## Computed longitudinal speed of sound, volume per atom and bulk modulus: crystals of space group Cm

The table lists the longitudinal speed of sound, volume per atom and bulk modulus of 10 crystals of space group Cm, as calculated with SevenNet-l3i5 in SevenNet.

| crystal | longitudinal speed of sound (km/s) | volume per atom (Å³) | bulk modulus (GPa) |
|---|---|---|---|
| ZnCd4HgTe3Se3 | 3.1 | 32.105 | 38.3 |
| Mg2Sn2SeS3 | 3.7 | 22.676 | 32.2 |
| HfSi5Ge6 | 4.5 | 21.438 | 66.0 |
| TaWMoAsP2 | 5.2 | 15.735 | 182.6 |
| MgZn2Cd2HgO6 | 4.6 | 14.760 | 101.9 |
| Mg4ZnCdO6 | 6.4 | 12.980 | 110.9 |
| Sc4AlGaN6 | 7.5 | 12.695 | 144.6 |
| W3Ge2SnO15 | 5.9 | 12.345 | 150.3 |
| MgCoCu2O4 | 4.9 | 11.959 | 88.2 |
| TaNb2CO2 | 5.7 | 11.016 | 196.8 |

Of all crystals in the table, TaNb2CO2 has the smallest volume per atom (11.016 Å³) and ZnCd4HgTe3Se3 the largest (32.105 Å³). A tendency can be seen for the volume per atom to be smaller in crystals whose longitudinal speed of sound is higher. Mg4ZnCdO6 and MgCoCu2O4 go against this. Although the longitudinal speed of sound of Mg4ZnCdO6 (6.4 km/s) is higher than that of MgCoCu2O4 (4.9 km/s), a larger volume per atom is obtained for Mg4ZnCdO6: 12.980 Å³ against 11.959 Å³. Likewise, Sc4AlGaN6 is found to have a higher longitudinal speed of sound than TaNb2CO2 (7.5 km/s and 5.7 km/s, respectively), yet a volume per atom that is larger (12.695 Å³ and 11.016 Å³). The 5 crystals that contain oxygen have a mean volume per atom of 12.612 Å³, the others one of 20.930 Å³.